What follows is a table of 8 point defects in crystals that contain aluminium. The distance to the site's neighbours and change in volume per atom in it were calculated at the PET-OMat-S level with UPET.

```
crystal    crystal structure                                                             defect  mean distance to neighbours (Å)  change in volume (%)
SrAl4                 I4/mmm                                         Ba-doped, cell of 25 atoms                            3.528                   1.3
YSc3Al3N7                R3m                                                           14.3% Si                            2.829                   9.0
Al2CoPt               P4/mmm                                                             25% Pd                            2.793                  −0.3
Al2Co                  P-3m1                                                           12.5% Zn                            2.672                   1.1
AlP                    I-4m2  Pb-doped, −2% biaxial strain in the (001) plane, cell of 32 atoms                            2.595                   1.1
AlNi                    Cmmm                    6.25% Pd, −2% biaxial strain in the (110) plane                            2.543                   0.8
AlAs             zinc blende                                          C-doped, cell of 32 atoms                            2.017                  −4.1
AlGaO3                  C2/m                                                             25% Si                            1.674                   0.3
```

Change in volume per atom and distance to the site's neighbours broadly move in the same direction in this set: a larger change in volume per atom tends to come with a larger distance to the site's neighbours. Compare Pb-doped AlP with Al2CoPt with 25% Pd. Although Pb-doped AlP has the larger change in volume per atom, 1.1 % against −0.3 %, its distance to the site's neighbours of 2.595 Å is smaller than that of Al2CoPt with 25% Pd, 2.793 Å. In this set, Ba-doped SrAl4 has the largest distance to the site's neighbours, 3.528 Å, and AlGaO3 with 25% Si the smallest, 1.674 Å.